Listed below are 16 crystals of four elements with their transverse speed of sound, shear modulus, elastic constant C44 and formation energy, as obtained from MACE-MPA-0+D3(BJ) calculations in MACE.

| crystal | transverse speed of sound (km/s) | shear modulus (GPa) | C44 (GPa) | formation energy (eV/atom) |
|---|---|---|---|---|
| Sr2ZrPdO6 (Fm-3m) | 3.40 | 67.85 | 50.93 | -2.54 |
| KScTi2O6 (P4/mmm) | 4.15 | 69.60 | 35.22 | -3.01 |
| Sr3HfSnO7 (I4mm) | 3.49 | 77.99 | 66.54 | -3.05 |
| ZnCd4TeSe4 (R3m) | 1.49 | 12.29 | 10.37 | -0.52 |
| YGaIn2O6 (R3) | 3.07 | 60.57 | 59.35 | -2.33 |
| MgZnAl4O8 (F-43m) | 5.01 | 101.41 | 138.15 | -3.03 |
| Lu2ScGaO6 (P-6m2) | 3.17 | 74.96 | 98.24 | -3.42 |
| Ba2TaBiO6 (Fm-3m) | 2.57 | 51.61 | 34.93 | -2.76 |
| Zn2Cd2Te3Se (R3m) | 1.62 | 14.66 | 12.00 | -0.38 |
| HfGe2SnO8 (I-4) | 3.22 | 78.11 | 54.91 | -2.33 |
| Zn2Cd2TeSe3 (R3m) | 1.62 | 14.36 | 11.68 | -0.51 |
| MgCu2GeTe4 (I-4) | 1.53 | 12.65 | 18.31 | -0.19 |
| LuTaSi2O8 (I-4) | 3.76 | 107.39 | 86.72 | -3.18 |
| Al4As3PO16 (I-4) | 2.65 | 18.53 | 17.14 | -2.31 |
| Sc2GaInO6 (P-3m1) | 2.98 | 44.21 | 65.58 | -2.70 |
| LaScIn2O6 (P-3m1) | 2.87 | 48.17 | 61.32 | -2.64 |

Crystals with a higher formation energy tend to have a lower elastic constant C44. An exception is YGaIn2O6: its formation energy is higher than that of Ba2TaBiO6 (-2.33 eV/atom against -2.76 eV/atom), but its elastic constant C44 is higher (59.35 GPa against 34.93 GPa). The 4 crystals that contain tellurium have a mean elastic constant C44 of 13.09 GPa, the remaining ones a mean of 64.09 GPa.